Listed below are 10 crystals that contain gallium. Their band gap and volume per atom were calculated in GPAW with PBE+D3(BJ). PBE+D3(BJ) band gaps typically fall short of measured ones.

```
crystal             band gap (eV)  volume per atom (Å³)
NbGaS4 (P-6m2)               0.00                 18.29
GaInCu2S4 (I-4)              0.42                 19.88
Al2GaP3 (P3m1)               1.56                 20.43
GaCuSb2Se5 (P3m1)            0.00                 22.31
GaAsTeSe2 (R3m)              0.00                 23.20
Ga8Se7S (Cm)                 0.86                 24.20
Na4Ga4Se7S (P3m1)            0.00                 25.42
Ga7InTe3Se5 (P3m1)           0.27                 27.20
Ga2In2TeSe3 (Pm)             0.29                 28.10
Ba2GaAuBr8 (P4mm)            0.00                 32.01
```

No clear link between band gap and volume per atom appears here.